Here we collect 11 crystals that contain gallium together with their mean nearest-neighbour distance, density and formation energy. Every value was calculated with PET-OMat-S, using UPET.

| crystal | structure | mean nearest-neighbour distance (Å) | density (g/cm³) | formation energy (eV/atom) |
|---|---|---|---|---|
| Mg14AlGa | Amm2 | 3.0968 | 2.1 | -0.01 |
| GaIn4Sb2P3 | R3m | 2.6148 | 4.9 | -0.11 |
| GaIn4As5 | Imm2 | 2.6054 | 5.3 | -0.25 |
| MnGa | CsCl type | 2.5941 | 7.7 | -0.07 |
| Ga4In2SbAs5 | P3m1 | 2.5590 | 5.2 | -0.22 |
| Ga7Sb4P3 | Imm2 | 2.5366 | 4.9 | -0.20 |
| CrGaFeCo | F-43m | 2.5246 | 7.9 | 0.07 |
| Ga3AlAs4 | Cm | 2.4847 | 4.7 | -0.36 |
| AlGa3As2P2 | Pm | 2.4054 | 4.2 | -0.41 |
| ScGaInN3 | C2/m | 2.1978 | 6.5 | -0.52 |
| V2GaNiN | P4/mmm | 2.1026 | 6.9 | -0.52 |

Of all the crystals in the table, Mg14AlGa has the largest mean nearest-neighbour distance, 3.0968 Å, and V2GaNiN the smallest, 2.1026 Å. In most of the table, the mean nearest-neighbour distance grows with the formation energy, so that a higher formation energy tends to come with a larger mean nearest-neighbour distance. CrGaFeCo and GaIn4As5 go against the tendency. Although the formation energy of CrGaFeCo is higher (0.07 eV/atom versus -0.25 eV/atom), its mean nearest-neighbour distance is smaller than that of GaIn4As5 (2.5246 Å versus 2.6054 Å).